Crystals of three elements: formation energy and volume per atom

The formation energy and volume per atom given here for 16 crystals of three elements are computed values. They come from PET-MAD-S 1.6 calculations carried out with UPET.

| crystal | structure | formation energy (eV/atom) | volume per atom (Å³) |
|---|---|---|---|
| ScInN2 | Pna2_1 | -1.0215 | 15.0 |
| GeSn5Se6 | C2/m | -0.3640 | 26.6 |
| Ag2BrCl | Imma | -0.5848 | 22.9 |
| Th4AsP3 | Im-3m | -1.2291 | 22.9 |
| W2Mo3N5 | P-6m2 | -0.3474 | 10.1 |
| TiTaAl2 | P4/mmm | -0.3709 | 16.3 |
| Sn4Se7S | P1 | -0.3933 | 31.2 |
| Ge3SnF8 | C2 | -2.2518 | 16.7 |
| Sc3GaN4 | P4/mmm | -1.6856 | 10.9 |
| ZrHf3C4 | Pmmm | -1.1064 | 12.7 |
| GaAl3N4 | P-43m | -1.3973 | 10.7 |
| Cu2GeSe3 | Imm2 | -0.2915 | 21.6 |
| ThCu2Ge2 | I4/mmm | -0.5207 | 17.4 |
| Cs2RbI3 | I4/mmm | -1.8855 | 56.0 |
| K3Au3Sb2 | R-3m | -0.5474 | 30.6 |
| Y5Al2N7 | R-3m | -1.6487 | 12.8 |

The formation energy of Cu2GeSe3 is the highest in this set, at -0.2915 eV/atom. At the other end, Ge3SnF8 has a formation energy of -2.2518 eV/atom. Knowing the formation energy of a crystal in this table does not help predict its volume per atom. Of the crystals listed, 3 contain selenium. These have a mean formation energy of -0.3496 eV/atom, compared with -1.1229 eV/atom for the remainder.